The table lists the band gap and ionisation energy of 13 films with (010) faces that contain oxygen, calculated with PBE in SIESTA 5.4.2. Prior to the calculations, each structure was relaxed using PBEsol.

\begin{tabular}{lrrrr}
\hline
crystal & crystal structure & film & band gap (eV) & ionisation energy (eV) \\
\hline
Au2O3(010) & Fdd2 & 9.6 Å & 0.19 & 6.3 \\
AlIn2Cu3O6(010) & C2/m & 9.5 Å & 0.40 & 4.1 \\
GeSnO4(010) & P2\_1/c & 7.4 Å & 1.00 & 7.3 \\
Zn3CdO4(010) & Cm & 8.3 Å & 1.18 & 5.8 \\
HfO2(010) & P2\_1/c & 10.3 Å & 2.17 & 3.4 \\
SiGeO4(010) & Cmmm & 12.3 Å & 2.27 & 7.8 \\
TaNbO5(010) & P2\_1/m & 7.7 Å & 2.33 & 6.3 \\
Al2SiGeO7(010) & Cm & 7.9 Å & 2.80 & 7.3 \\
Ba2LaTaO6(010) & C2/m & 12.1 Å & 2.81 & 4.6 \\
LaTaO4(010) & Cmc2\_1 & 7.3 Å & 3.20 & 6.2 \\
La3YO6(010) & Cm & 7.7 Å & 3.37 & 3.9 \\
ZrHfO4(010) & P2\_1/m & 7.1 Å & 3.50 & 5.6 \\
HfGeO4(010) & P2\_1/m & 5.8 Å & 4.51 & 7.5 \\
\hline
\end{tabular}

Knowing the ionisation energy of a crystal in this table says little about its band gap. Au2O3(010) and LaTaO4(010) have nearly the same ionisation energy, 6.3 eV and 6.2 eV, but clearly different band gaps, 0.19 eV and 3.20 eV.